Calculations with PBE, carried out in Quantum ESPRESSO, provide the density and formation energy of the 11 crystals of two elements listed below. The mean atomic mass listed in the table is obtained from the formula and not from the calculations.

```
crystal   structure  density (g/cm³)  formation energy (eV/atom)  mean atomic mass (u)
InAu2      P6_3/mmc             14.3                       -0.10                 169.6
In5Sn7         I4mm              6.2                        0.10                 117.1
ZrAg         P4/nmm              8.1                       -0.14                  99.5
LiCd3    Cu3Au type              6.9                       -0.16                  86.0
TiIn           R-3m              6.7                        0.00                  81.3
Ti2Ga      P6_3/mmc              5.7                       -0.40                  55.2
SnO2       fluorite              7.3                       -1.32                  50.2
NbSi2        P6_222              5.6                       -0.56                  49.7
Al3Ag          C2/m              4.6                        0.00                  47.2
GeO2       P4_32_12              3.7                       -1.59                  34.9
Si5C           P3m1              2.5                        0.27                  25.4
```

In general, crystals with a higher density also have a higher mean atomic mass, although the relation is not strict. The tendency is not followed by SnO2 and In5Sn7. Here SnO2 has the higher density, 7.3 g/cm³ compared with 6.2 g/cm³, while its mean atomic mass of 50.2 u is lower than the value of 117.1 u for In5Sn7. Although the atoms of In5Sn7 are heavier, its density is lower than that of SnO2. This follows from the larger volume per atom: 31.1 Å³ for In5Sn7 and 11.4 Å³ for SnO2. The highest density in the table belongs to InAu2 (14.3 g/cm³). The lowest belongs to Si5C (2.5 g/cm³). Separating the 3 crystals that contain indium from the rest gives mean densities of 9.1 g/cm³ and 5.5 g/cm³, respectively.